# Bulk modulus, volume per atom and Poisson's ratio for crystals that contain indium

For 6 crystals that contain indium I ran PBE calculations in SIESTA 5.4.2. The table gives the resulting bulk modulus, volume per atom and Poisson's ratio.

```
crystal             bulk modulus (GPa)  volume per atom (Å³)  Poisson's ratio
AlIn2As3 (I-4m2)                  53.7                  27.8             0.27
InAs (zinc blende)                49.0                  30.1             0.28
Sc3InB (Pm-3m)                    79.0                  20.7             0.21
La3In (Cu3Au type)                40.2                  33.2             0.30
InN (wurtzite)                   111.5                  16.5             0.31
InNiAu2 (Pmmm)                   142.4                  16.9             0.38
```

The volume per atom is largest for La3In, with 33.2 Å³, and smallest for InN, with 16.5 Å³. Crystals with a larger volume per atom mostly have a lower bulk modulus. InNiAu2 and InN go against this. InNiAu2 has the larger volume per atom (16.9 Å³ against 16.5 Å³), yet its bulk modulus is higher: 142.4 GPa against 111.5 GPa.